## Change in volume per atom, distance to the site's neighbours and substitution energy computed for bismuth-doped crystals

The change in volume per atom, distance to the site's neighbours and substitution energy given below for 10 bismuth-doped crystals come from calculations with LDA in CP2K 2026.2.

| crystal | crystal structure | defect | change in volume (%) | mean distance to neighbours (Å) | substitution energy (eV) |
|---|---|---|---|---|---|
| Sb2Te3 | R-3m | Bi-doped, cell of 35 atoms | -0.38 | 3.01 | 0.4 |
| PbO | P6_3mc | Bi-doped, cell of 32 atoms | -0.32 | 2.22 | 1.2 |
| Sn3TeSe2 | P-3m1 | Bi-doped, cell of 24 atoms | -0.26 | 3.06 | 0.9 |
| Mo2TeSe2S | P3m1 | Bi-doped, +1.6% biaxial strain in the (0001) plane, cell of 24 atoms | 0.12 | 2.85 | 1.3 |
| TiS2 | CdI2 type | Bi-doped, +1% biaxial strain in the (0001) plane, cell of 27 atoms | 0.41 | 2.65 | 4.6 |
| SnPbTeS | R3m | Bi-doped, cell of 28 atoms | 0.54 | 3.00 | 0.8 |
| SnSeS | I4_1md | Bi-doped, cell of 24 atoms | 1.53 | 2.78 | 1.0 |
| Si7Ge | P3m1 | Bi-doped, cell of 32 atoms | 1.89 | 2.59 | 1.6 |
| Y2CdS4 | spinel | Bi-doped, cell of 28 atoms | 1.97 | 2.66 | 1.8 |
| SnO2 | I4_1/amd | Bi-doped, cell of 30 atoms | 3.12 | 2.18 | 3.2 |

Bi-doped Sn3TeSe2 stands out with the largest distance to the site's neighbours, 3.06 Å, whereas the smallest value, 2.18 Å, is found for Bi-doped SnO2. As a rule, though not in every case, the crystals with a larger distance to the site's neighbours are those with a lower substitution energy. A counterexample is Bi-doped Y2CdS4, whose distance to the site's neighbours (2.66 Å) is larger than that of Bi-doped PbO (2.22 Å) but whose substitution energy (1.8 eV) is higher than the value for Bi-doped PbO (1.2 eV). The mean distance to the site's neighbours is 2.98 Å among the 4 crystals that contain tellurium and 2.51 Å among those that do not. Defect energies are given for neutral defects, with the pure elements as the source and sink of atoms.